## Crystals that contain nitrogen and their Debye temperature and density

For this table we took 8 crystals that contain nitrogen and ran AM05 calculations in VASP 6.6.1 to get their Debye temperature and density. Mean atomic mass was taken straight from the formula rather than from the calculations.

\begin{tabular}{lrrr}
\hline
crystal & elastic Debye temperature (K) & mean atomic mass (u) & density (g/cm³) \\
\hline
ZrN (rock salt) & 682 & 53 & 7.422 \\
InAlN2 (P-4m2) & 538 & 42 & 5.519 \\
GaN (P6\_3/mmc) & 562 & 42 & 6.208 \\
TiPN3 (Amm2) & 654 & 24 & 3.152 \\
AlN (P6\_3/mmc) & 924 & 20 & 3.486 \\
AlN (wurtzite) & 917 & 20 & 3.256 \\
AlN (rock salt) & 1208 & 20 & 4.122 \\
B3PN2 (Imm2) & 1449 & 15 & 3.317 \\
\hline
\end{tabular}

The highest Debye temperature in the table belonged to B3PN2 (1449 K), and the lowest Debye temperature belonged to InAlN2 (538 K). When we lined up Debye temperature against mean atomic mass, the crystals with a higher Debye temperature mostly had a lower mean atomic mass, though not in every case. Take ZrN and InAlN2. ZrN had a higher Debye temperature (682 K vs. 538 K) but a higher mean atomic mass (53 u vs. 42 u), which went against the trend.